Collected below are the change in volume per atom and distance to the site's neighbours of 17 point defects in crystals that contain tungsten, obtained from PBE+D3(BJ) calculations carried out with VASP.

| crystal | crystal structure | defect | change in volume (%) | mean distance to neighbours (Å) |
|---|---|---|---|---|
| WMoTeS3 | P3m1 | 16.7% Bi | 4.6 | 2.94 |
| NbWSe2S2 | P3m1 | 25% Cl | −1.4 | 2.52 |
| W3MoSe5S3 | P3m1 | Bi-doped, cell of 36 atoms | 1.3 | 2.88 |
| WMoO4 | P-6m2 | Sc-doped, cell of 24 atoms | 1.5 | 2.11 |
| TaWSe2S2 | P3m1 | 12.5% As, −2.4% biaxial strain in the (0001) plane | −0.7 | 2.54 |
| W3MoTe8 | Pm | 12.5% Bi | −0.6 | 2.86 |
| W4TeSe7 | Pm | 12.5% Bi | 4.7 | 2.86 |
| NbWMo2Se8 | P3m1 | 25% Al | 1.0 | 2.51 |
| WMoS4 | P-6m2 | Nb-doped, +3% biaxial strain in the (0001) plane, cell of 24 atoms | −0.8 | 2.45 |
| Ta2W2Te3Se5 | P3m1 | P-doped, cell of 36 atoms | −0.4 | 2.46 |
| NbWSeS3 | P3m1 | Ta-doped, cell of 24 atoms | 1.2 | 2.51 |
| WSnSeS3 | P3m1 | As-doped, −1% biaxial strain in the (0001) plane, cell of 24 atoms | −1.8 | 2.58 |
| W2Se3S | C2/m | 8.33% Cl | −1.1 | 2.51 |
| VWSe2S2 | P-6m2 | P-doped, cell of 24 atoms | −1.2 | 2.33 |
| HfWTe2S2 | P-6m2 | P-doped, cell of 24 atoms | −1.3 | 3.28 |
| W2Mo2TeSe7 | P3m1 | In-doped, cell of 36 atoms | 2.1 | 2.75 |
| W2TeSe3 | P3m1 | 8.33% Sb | 0.7 | 2.75 |

Across these crystals, change in volume per atom and distance to the site's neighbours appear to vary independently of one another. Of the crystals listed, W4TeSe7 with 12.5% Bi has the largest change in volume per atom, at 4.7 %, and As-doped WSnSeS3 the smallest, at −1.8 %.